Calculated density and mean nearest-neighbour distance of crystals that contain platinum

We calculated the density and mean nearest-neighbour distance of 13 crystals that contain platinum with PBE, using SIESTA 5.4.2, and the results are listed below. The mean atomic mass column is not computed by the method. It is fixed by the formula of each crystal.

```
crystal	structure	density (g/cm³)	mean atomic mass (u)	mean nearest-neighbour distance (Å)
FePt3	Cu3Au type	17.803	160	2.7651
CoNi2PtSi2	P3m1	9.975	71	2.3866
Al6Cu5Pt	Pmmm	6.792	56	2.6111
FeNi2Pt	Pmm2	12.175	92	2.5600
PdPt3Sb8	R-3	9.672	139	2.7256
Pt4Si3Ge	Cmc2_1	12.225	117	2.4650
Ni3PtSi2Ge2	Pm	8.545	72	2.3639
PtBi2	P31m	12.454	204	2.8452
NiPt5SiGe2	Pm	14.743	134	2.4554
AuPt	Cmmm	19.199	196	2.8185
MnCo4Pd2Pt	Pmmm	11.037	87	2.6303
Ni2Pt2Si3Ge	Pm	9.643	83	2.3842
AlCu3Pt	R3m	10.178	83	2.5972
```

If you compare pairs of crystals, the one with the larger mean nearest-neighbour distance mostly also has the higher mean atomic mass. The tendency does not hold for Al6Cu5Pt and NiPt5SiGe2. The mean nearest-neighbour distance of Al6Cu5Pt is 2.6111 Å and that of NiPt5SiGe2 is 2.4554 Å, but the mean atomic mass of Al6Cu5Pt (56 u) is lower than that of NiPt5SiGe2 (134 u). Among these crystals, PtBi2 has the largest mean nearest-neighbour distance (2.8452 Å) and Ni3PtSi2Ge2 the smallest (2.3639 Å).